# Values of formation energy and volume per atom for crystals of three elements

We calculated formation energy and volume per atom for 11 crystals of three elements. The method was SevenNet-0 and the program was SevenNet. The results are collected in the table below. The mean atomic mass follows from the formula alone. No calculation of the crystal is needed for it.

```
crystal          formation energy (eV/atom)  volume per atom (Å³)  mean atomic mass (u)
SrHfO3 (Pnma)                         -3.43                  13.9                  62.8
Si2GeO6 (C2)                          -2.43                  13.7                  25.0
ScAuO2 (R-3m)                         -2.27                  14.3                  68.5
Be3CuO4 (Amm2)                        -2.10                   8.4                  19.3
LaH3O3 (P6_3/m)                       -2.00                  10.4                  27.1
MgZn3O4 (P3m1)                        -1.77                  12.4                  35.6
NaClO4 (Cmcm)                         -0.60                  14.2                  20.4
AgAu2Sn (F-43m)                       -0.03                  19.8                 155.1
FeCo3Ni3 (R3m)                         0.07                  10.5                  58.4
Si2GeSn2 (R3m)                         0.13                  26.9                  73.2
VMnBi2 (P-3m1)                         0.28                  23.0                 131.0
```

Of all the crystals here, Si2GeSn2 has the largest volume per atom, with 26.9 Å³. The smallest volume per atom is found for Be3CuO4, with 8.4 Å³. On the whole, a larger volume per atom goes with a higher mean atomic mass in this table. A few crystals may not follow this. NaClO4 and FeCo3Ni3 go against this tendency. NaClO4 has the larger volume per atom of the two (14.2 Å³ and 10.5 Å³), but its mean atomic mass of 20.4 u is lower than that of FeCo3Ni3, which is 58.4 u. It helps to look at a subset. Among the crystals, 7 contain oxygen. Their mean volume per atom is 12.5 Å³, against 20.1 Å³ for the remaining ones.